**Maximum atomic spin moment and volume per atom for a set of crystals that contain oxygen**

For 19 crystals that contain oxygen, maximum atomic spin moment and volume per atom were calculated with VASP 6.6.1 at the PBE+U level, and the results are collected below. The column of mean atomic masses follows from each formula and needs no calculation.

```
crystal             max. spin moment of an atom (μB)  volume per atom (Å³)  mean atomic mass (u)
GdGaSe2O (Pca2_1)                               6.85                  21.0                 80.18
MnIn2O4 (spinel)                                4.61                  13.8                 49.80
V2MnBe2O6 (Pnnm)                                4.59                  10.0                 24.62
Mg6MnNiO8 (P4/mmm)                              4.57                   9.8                 24.22
La2MnFeO6 (P2_1/c)                              4.23                  12.6                 48.46
NaCrFeO4 (P4_322)                               4.21                  11.2                 27.83
Fe3BiO6 (Cmcm)                                  4.18                  13.9                 47.25
CsCrFe4O7 (Cmc2_1)                              4.16                  13.2                 40.02
LuMn3B4O12 (R32)                                4.11                  10.3                 28.75
KBa2Fe3O6 (Fmmm)                                3.68                  16.6                 48.11
VMnInO6 (P4_2nm)                                3.10                  11.0                 35.19
LiYMnO4 (Pnma)                                  2.94                  13.0                 30.68
Sr4Cr2InO9 (Fmm2)                               2.53                  13.9                 44.58
KNiGeO4 (Cc)                                    2.12                  16.4                 33.49
NaNb4V5O18 (Cm)                                 1.89                  11.4                 33.48
NiCu2I6O18 (P-1)                                1.79                  19.1                 45.75
V3Pd2O9 (Cc)                                    1.02                  13.5                 36.40
Na2VGe3O9 (P6_3/m)                              1.01                  13.7                 30.59
Ca8VGe2O14 (C2)                                 0.96                  13.4                 29.63
```

Ranked by maximum atomic spin moment, GdGaSe2O stands at the top with 6.85 μB and Ca8VGe2O14 at the bottom with 0.96 μB. Here, volume per atom seems unrelated to maximum atomic spin moment. Taking the 3 crystals that contain germanium separately, their mean maximum atomic spin moment is 1.36 μB, and that of the others 3.65 μB.